Density of states near the Fermi level and net spin moment per atom computed for sheets that contain tellurium

For 11 sheets that contain tellurium, the density of states near the Fermi level and net spin moment per atom given below were obtained from rev-vdW-DF2 calculations performed with VASP.

\begin{tabular}{lrrr}
\hline
crystal & form & DOS within 0.2 eV of the Fermi level (states/eV per atom) & net moment per atom (μB) \\
\hline
FeBiSbTe4 & 2 layers & 0.75 & 0.55 \\
FeTe & 3 layers & 0.69 & 0.98 \\
HfVTe2S2 & single layer & 0.63 & 0.20 \\
CrCuTe2 & 2 layers & 0.63 & 0.75 \\
MnFeTe2 & 2 layers & 0.55 & 0.95 \\
CrTeSe & 2 layers & 0.55 & 0.79 \\
CrTe2 & 5 layers & 0.54 & 0.81 \\
MnNiTe2 & 3 layers & 0.49 & 0.85 \\
MnGe2Te4 & 2 layers & 0.47 & 0.44 \\
HfCrTe2S2 & 2 layers & 0.40 & 0.41 \\
Mn2P2Te3S3 & single layer & 0.35 & 0.88 \\
\hline
\end{tabular}

Among the crystals considered, FeTe has the largest net spin moment per atom (0.98 μB) and HfVTe2S2 the smallest (0.20 μB). No clear relation between the net spin moment per atom and the density of states near the Fermi level is apparent in these data. Separating the 3 crystals that contain sulfur from the others gives mean values of the net spin moment per atom of 0.50 μB and 0.77 μB, respectively.